## Calculated ionisation energy, band gap and electron affinity across films that contain chlorine

The table below collects the calculated ionisation energy, band gap and electron affinity of 11 films that contain chlorine, obtained with PBE in SIESTA 5.4.2. The structures used here had been relaxed beforehand with PBEsol.

\begin{tabular}{lrrrrr}
\hline
crystal & crystal structure & film & ionisation energy (eV) & band gap (eV) & electron affinity (eV) \\
\hline
KClO4(001) & Pnma & 10.9 Å & 7.22 & 5.78 & 1.4 \\
K5Br2Cl3(100) & Immm & 4.5 Å & 5.70 & 4.92 & 0.8 \\
Cs5Br4Cl(100) & I4/m & 11.3 Å & 5.17 & 4.49 & 0.7 \\
LaClO(100) & P4/nmm & 8.1 Å & 5.56 & 4.35 & 1.2 \\
BaCSNCl(010) & P2\_1/m & 4.6 Å & 6.41 & 4.33 & 2.1 \\
Cs3Rb3IBr2Cl3(100) & Cmm2 & 8.7 Å & 4.65 & 4.06 & 0.6 \\
Na3Li3I2Cl4(110) & P2/m & 10.4 Å & 5.73 & 3.45 & 2.3 \\
NaLi2Sc3N3Cl3(010) & Cm & 15.0 Å & 4.73 & 2.95 & 1.8 \\
Si3Cl(111) & – & 9 Å, H-capped, Cl at the surface & 5.48 & 0.94 & 4.5 \\
Ca2NCl(11-20) & R-3m & 5.4 Å & 2.04 & 0.70 & 1.3 \\
Rb4PCl(100) & Pmn2\_1 & 10.7 Å & 1.01 & 0.17 & 0.8 \\
\hline
\end{tabular}

Of the crystals listed, KClO4(001) has the largest band gap, 5.78 eV, and Rb4PCl(100) the smallest, 0.17 eV. Broadly, the band gap and the ionisation energy move in the same direction: the larger the one, the higher the other, with some exceptions. An exception appears with Cs5Br4Cl(100) and Na3Li3I2Cl4(110). Although Cs5Br4Cl(100) has the larger band gap (4.49 eV against 3.45 eV), its ionisation energy of 5.17 eV is lower than the 5.73 eV of Na3Li3I2Cl4(110). The 3 crystals that contain bromine have a mean band gap of 4.49 eV, the others one of 2.83 eV.